Formation energy and volume per atom for a set of crystals that contain phosphorus

Listed below are 11 crystals that contain phosphorus with their formation energy and volume per atom. The values were calculated in VASP at the revTPSS level.

```
crystal      structure  formation energy (eV/atom)  volume per atom (Å³)
In3AsP2           P3m1                      -0.156                  26.8
Al3In2As3P2       Imm2                      -0.349                  24.0
OsP2              Pnnm                      -0.495                  14.6
TaWMoP3           P3m1                      -0.683                  14.6
Ga2SbP            P3m1                      -0.147                  24.4
In4SbAsP2           Pm                      -0.092                  28.8
K4ZnP2            R-3m                      -0.393                  34.1
Al2SbP            P3m1                      -0.251                  24.7
In5Sb4P            R3m                      -0.028                  33.2
Ca2MgP2O8         R-3m                      -2.726                  11.1
In2SbP            P3m1                      -0.037                  30.3
```

The calculated volume per atom was largest for K4ZnP2 (34.1 Å³) and smallest for Ca2MgP2O8 (11.1 Å³). Crystals with a larger volume per atom mostly had a higher formation energy as well. The tendency did not hold for K4ZnP2 and Ga2SbP. K4ZnP2 had a volume per atom of 34.1 Å³ and a formation energy of -0.393 eV/atom, while Ga2SbP had 24.4 Å³ and -0.147 eV/atom, so the larger volume per atom came with the lower formation energy. The volume per atom showed no steady trend down the group in the series Al2SbP 24.7 Å³, Ga2SbP 24.4 Å³, In2SbP 30.3 Å³.